The table that follows reports the electron affinity, ionisation energy and band gap of 12 films that contain oxygen, each calculated with TPSS in VASP. All structures had previously been relaxed with PBE, a different method from the one used for the properties.

| crystal | crystal structure | film | electron affinity (eV) | ionisation energy (eV) | band gap (eV) |
|---|---|---|---|---|---|
| ZrO2(010) | – | 8 Å, Zr at the surface | 1.421 | 3.61 | 2.190 |
| Zr2HfO6(010) | – | 8 Å, Hf at the surface | 1.639 | 3.80 | 2.159 |
| HfGeN2O(010) | Cc | 12.5 Å | 2.550 | 4.52 | 1.970 |
| MgSiO3(0001) | R-3 | 13.7 Å | 0.854 | 5.10 | 4.249 |
| MgO(10-10) | wurtzite | 8.6 Å | 2.438 | 5.40 | 2.963 |
| MgZnO2(11-20) | P3m1 | 9.9 Å | 3.590 | 5.74 | 2.151 |
| AlInCdO4(11-20) | R3m | 8.4 Å | 4.522 | 5.79 | 1.270 |
| Al2O3(100) | C2/m | 17.4 Å | 2.516 | 6.85 | 4.337 |
| V2Cd2O7(110) | C2/m | 11.1 Å | 4.510 | 7.22 | 2.709 |
| LiBiO3(11-20) | R-3c | 8.2 Å | 6.987 | 7.26 | 0.272 |
| MgTi2O5(010) | Cmcm | 9.8 Å | 5.071 | 7.63 | 2.561 |
| HfSiO4(10-10) | P6_3mc | 5.1 Å | 2.892 | 7.64 | 4.744 |

Among these crystals, HfSiO4(10-10) has the highest ionisation energy at 7.64 eV, while ZrO2(010) has the lowest at 3.61 eV. Crystals with a larger electron affinity tend to have a higher ionisation energy as well. Compare AlInCdO4(11-20) with HfSiO4(10-10). The electron affinity is larger for AlInCdO4(11-20) (4.522 eV against 2.892 eV), but the ionisation energy of AlInCdO4(11-20) is lower (5.79 eV against 7.64 eV). The electron affinity of HfGeN2O(010) (2.550 eV) is close to that of Al2O3(100) (2.516 eV), whereas their ionisation energy is clearly different (4.52 eV and 6.85 eV).